**Calculated minimum direct gaps of crystals that contain sulfur**

For 11 crystals that contain sulfur we calculated the minimum direct gaps with PBEsol+D3 in SIESTA 5.4.2. The values are set out in the following table. All structures were first relaxed at the r2SCAN level. The mean atomic mass is not a calculated result: it follows directly from the chemical formula.

```
crystal,structure,mean atomic mass (u),minimum direct gap (eV)
ZnAg2SnS4,Ama2,66.01,0.160
Zn3Hg2SeS4,R3m,80.45,0.431
MgAg2SnS4,Ama2,60.87,0.451
Ga2GeS,I-42d,61.03,0.793
Ag4SiGeS6,P1,60.38,0.913
GaCuS2,I-42d,49.35,1.069
AlGa2Ag3S6,P31c,56.87,1.273
Zn2SeS,R3m,60.45,1.579
AlGaAg2S4,I-4,55.09,1.644
Zn2SeS,P3m1,60.45,1.686
Al2CdS4,I-4,42.09,2.897
```

Crystals whose mean atomic mass is higher mostly show a smaller minimum direct gap. Compare Zn2SeS (P3m1) with GaCuS2: mean atomic mass 60.45 u against 49.35 u, minimum direct gap 1.686 eV against 1.069 eV. Here the higher mean atomic mass comes with a larger minimum direct gap, contrary to the tendency.